Calculations with PBEsol in VASP supplied the Fermi velocity, elastic constant C11 and transverse speed of sound for the 13 crystals of two elements listed here.

| crystal | structure | mean Fermi velocity (×10⁵ m/s) | C11 (GPa) | transverse speed of sound (km/s) |
|---|---|---|---|---|
| YIn | CsCl type | 4.247 | 72.52 | 1.923 |
| MgZr3 | Cu3Au type | 2.618 | 127.11 | 2.767 |
| VRh3 | Cu3Au type | 4.849 | 462.00 | 3.978 |
| LiGd | CsCl type | 2.570 | 38.28 | 1.752 |
| Cu2Ge | antifluorite | 10.495 | 131.65 | 1.645 |
| Mn3N | P-6m2 | 3.350 | 619.42 | 5.084 |
| HfPt | CsCl type | 6.240 | 221.59 | 1.377 |
| CoBi | NiAs type | 4.146 | 185.49 | 2.212 |
| TiAl3 | I4/mmm | 4.635 | 201.85 | 5.179 |
| Ni3Cu | Cu3Au type | 2.673 | 280.40 | 3.111 |
| GaRh | CsCl type | 4.707 | 271.16 | 2.441 |
| Mg2Cu | antifluorite | 9.722 | 79.52 | 2.111 |
| NbMo | CsCl type | 8.552 | 407.90 | 3.056 |

The spread in Fermi velocity is bounded by LiGd, at 2.570 ×10⁵ m/s, and Cu2Ge, at 10.495 ×10⁵ m/s. No consistent connection between Fermi velocity and transverse speed of sound can be read from these values. Although their Fermi velocities are almost equal (4.635 ×10⁵ m/s for TiAl3, 4.707 ×10⁵ m/s for GaRh), the two differ markedly in transverse speed of sound, at 5.179 km/s and 2.441 km/s.